The Young's modulus, lattice parameter a and lattice parameter b of 16 crystals of space group F222 that contain silicon were calculated with PET-OMat-S, using UPET, and are collected in the table. Unlike the other quantities, the mean atomic mass is obtained from the formula rather than from the calculations.

\begin{tabular}{lrrrr}
\hline
crystal & mean atomic mass (u) & Young's modulus (GPa) & a (Å) & b (Å) \\
\hline
HfTaSi4 & 79 & 260.33 & 4.9706 & 8.5037 \\
HfTiSi4 & 56 & 222.88 & 4.9467 & 8.4695 \\
VSiGe & 51 & 272.10 & 4.7411 & 8.2480 \\
ScVSi4 & 35 & 210.50 & 4.8475 & 8.3585 \\
HfCoNiSi2 & 70 & 205.15 & 5.2324 & 9.7812 \\
ZrHfSi4 & 64 & 205.29 & 5.1068 & 8.6675 \\
ZrNbSi4 & 49 & 263.74 & 4.9935 & 8.5086 \\
ZrTaSi4 & 64 & 263.76 & 4.9916 & 8.5019 \\
TiVSi4 & 35 & 286.53 & 4.7028 & 8.1225 \\
TiTaSi4 & 57 & 280.77 & 4.8285 & 8.3280 \\
ZrWSi4 & 65 & 287.97 & 4.8950 & 8.4259 \\
TiTaSi2Ge2 & 72 & 241.67 & 4.9466 & 8.5546 \\
TiNbSi4 & 42 & 279.67 & 4.8384 & 8.3365 \\
HfNbSi4 & 64 & 257.91 & 4.9604 & 8.5139 \\
NbWSi4 & 65 & 291.87 & 4.7252 & 8.3718 \\
HfTiSi2Ge2 & 71 & 205.53 & 5.0603 & 8.6745 \\
\hline
\end{tabular}

Across the table, Young's modulus and lattice parameter a tend to run in opposite directions: crystals with a higher Young's modulus mostly have a smaller lattice parameter a. Comparing ZrTaSi4 with ScVSi4 gives a counterexample. The Young's modulus of ZrTaSi4 (263.76 GPa) exceeds that of ScVSi4 (210.50 GPa), while the lattice parameter a of ZrTaSi4 (4.9916 Å) is larger than that of ScVSi4 (4.8475 Å).

A similar departure occurs for ZrNbSi4 and HfTiSi4. Although ZrNbSi4 has the higher Young's modulus (263.74 GPa, compared with 222.88 GPa for HfTiSi4), the lattice parameter a of ZrNbSi4 is larger, at 4.9935 Å against 4.9467 Å. Separating the 6 crystals that contain hafnium from the others gives mean Young's modulus values of 226.18 GPa and 267.86 GPa, respectively. For TiTaSi4 280.77 GPa, ZrTaSi4 263.76 GPa, HfTaSi4 260.33 GPa, which differ only in one element taken down a group, the Young's modulus falls steadily.

It should be kept in mind that such calculations do not show whether every crystal listed can be made. Some have so far been described only on paper.